Calculated density and mean nearest-neighbour distance across crystals that contain thallium

The values of density and mean nearest-neighbour distance in the table come from PBEsol calculations in VASP 6.6.1 on 17 crystals that contain thallium. The mean atomic mass does not come from the calculations but follows from the formula.

```
crystal                    density (g/cm³)  mean nearest-neighbour distance (Å)  mean atomic mass (u)
In5TlBi6 (P-4m2)                      9.64                                 3.14                 169.4
TlI (CsCl type)                       7.78                                 3.58                 165.6
InTlTe5 (I-4)                         6.78                                 2.87                 136.7
LiGa3Tl3Bi (P4mm)                     9.18                                 2.94                 129.8
GaIn2TlTe4 (I222)                     7.01                                 2.88                 126.8
CsTiTlBr6 (P3m1)                      4.98                                 2.70                  96.1
Al3Tl3SbAs2P3 (P31m)                  5.66                                 2.47                  88.2
Sr2TlAsCl2 (P-6m2)                    4.68                                 3.09                  87.6
SrMg2Tl (P4/mmm)                      4.92                                 3.22                  85.2
RbTlCl3 (Fm-3m)                       3.97                                 2.89                  79.2
TlGe2BiN4 (I-4)                       8.66                                 2.04                  76.8
LiInTl2Cl6 (P4/mmm)                   4.79                                 2.63                  74.3
TlAsCl4 (Cmmm)                        3.92                                 2.57                  70.2
Na3Ga2Tl3N6 (P-6)                     6.93                                 2.05                  64.7
Ta2NbTl3B2O12 (Amm2)                  7.96                                 1.85                  64.1
Cr4GaTlC2 (P-6m2)                     8.96                                 2.16                  63.3
MnTlF3 (cubic perovskite)             7.05                                 2.28                  63.3
```

Across the table, the density gives no clear guide to the mean atomic mass. GaIn2TlTe4 and MnTlF3 have nearly the same density (7.01 g/cm³ and 7.05 g/cm³) but clearly different values of the mean atomic mass (126.8 u and 63.3 u).